## Table of volume per atom and bulk modulus for crystals that contain indium

For this exercise we computed the volume per atom and bulk modulus of 7 crystals that contain indium with LDA, using the unnamed code, and collected the results in the following table.

| crystal | volume per atom (Å³) | bulk modulus (GPa) |
|---|---|---|
| ScAl2InN4 (Pmmm) | 10.1 | 232.9 |
| YIn3N4 (Pm-3m) | 12.7 | 183.5 |
| MgIn2O4 (spinel) | 12.4 | 152.1 |
| In4PN3 (P-43m) | 17.2 | 118.4 |
| In4SbN3 (P-43m) | 18.8 | 101.7 |
| In2AsP (R3m) | 26.0 | 63.7 |
| InSb (wurtzite) | 33.5 | 46.5 |

Of all the crystals here, InSb has the largest volume per atom (33.5 Å³), while ScAl2InN4 has the smallest (10.1 Å³). There is a general tendency in the table for the volume per atom to decrease as the bulk modulus increases. You can see an exception in YIn3N4 and MgIn2O4: YIn3N4 has the higher bulk modulus of the two, 183.5 GPa compared with 152.1 GPa, and still its volume per atom (12.7 Å³) is larger than that of MgIn2O4 (12.4 Å³).